Here we have 8 films with (11-20) faces, and for each one the work function and density of states near the Fermi level were calculated with rSCAN, using GPAW. The crystal structures were relaxed beforehand with PBE, and these calculations start from those structures.

```
crystal,crystal structure,film,work function (eV),DOS within 0.2 eV of the Fermi level (states/eV per atom)
NiAuSn2(11-20),P-3m1,10.4 Å,4.7,0.578
TiBeB(11-20),P-6m2,9.8 Å,4.4,0.536
Al(11-20),hcp,21.5 Å,4.2,0.423
GaCuTe2(11-20),R-3m,8.1 Å,5.0,0.417
MoC(11-20),WC type,10.2 Å,4.3,0.413
Li2ZnSi3(11-20),P3m1,8.1 Å,4.2,0.240
Si4SnC(11-20),–,"7 Å, Sn at the surface",4.5,0.184
Si5C(11-20),–,"7 Å, Si at the surface",5.1,0.161
```

NiAuSn2(11-20) comes out with the highest density of states near the Fermi level in the table, 0.578 states/eV per atom, while Si5C(11-20) has the lowest, 0.161 states/eV per atom. As far as this table goes, the work function and the density of states near the Fermi level have no clear connection. The 3 crystals that contain silicon have a mean density of states near the Fermi level of 0.195 states/eV per atom, while the others average 0.473 states/eV per atom.